For 8 crystals of space group P4/mmm that contain nickel, the elastic constant C33, density of states near the Fermi level and elastic constant C12 below were computed with HSE06 using the unnamed code.

```json
[
  {"crystal": "GaNi5P", "C33 (GPa)": 318.40, "DOS within 0.2 eV of the Fermi level (states/eV per atom)": 0.102, "C12 (GPa)": 163},
  {"crystal": "NiPt2Sn", "C33 (GPa)": 305.61, "DOS within 0.2 eV of the Fermi level (states/eV per atom)": 0.205, "C12 (GPa)": 164},
  {"crystal": "NbNi2Rh", "C33 (GPa)": 363.71, "DOS within 0.2 eV of the Fermi level (states/eV per atom)": 0.215, "C12 (GPa)": 208},
  {"crystal": "Al3Ni2Ru", "C33 (GPa)": 360.39, "DOS within 0.2 eV of the Fermi level (states/eV per atom)": 0.234, "C12 (GPa)": 143},
  {"crystal": "NbAl5Ni4", "C33 (GPa)": 217.07, "DOS within 0.2 eV of the Fermi level (states/eV per atom)": 0.264, "C12 (GPa)": 127},
  {"crystal": "NiPd2Sn", "C33 (GPa)": 243.28, "DOS within 0.2 eV of the Fermi level (states/eV per atom)": 0.313, "C12 (GPa)": 135},
  {"crystal": "NiAu2Sn", "C33 (GPa)": 153.12, "DOS within 0.2 eV of the Fermi level (states/eV per atom)": 0.342, "C12 (GPa)": 151},
  {"crystal": "In2Ni", "C33 (GPa)": 160.07, "DOS within 0.2 eV of the Fermi level (states/eV per atom)": 0.392, "C12 (GPa)": 42}
]
```

In2Ni has the highest density of states near the Fermi level in the table, 0.392 states/eV per atom, and GaNi5P the lowest, 0.102 states/eV per atom. The elastic constant C33 mostly falls as the density of states near the Fermi level rises: a higher density of states near the Fermi level tends to come with a lower elastic constant C33. Compare NbNi2Rh and GaNi5P: the density of states near the Fermi level is 0.215 states/eV per atom against 0.102 states/eV per atom, so higher for NbNi2Rh, but the elastic constant C33 of NbNi2Rh, 363.71 GPa, is higher than the 318.40 GPa of GaNi5P.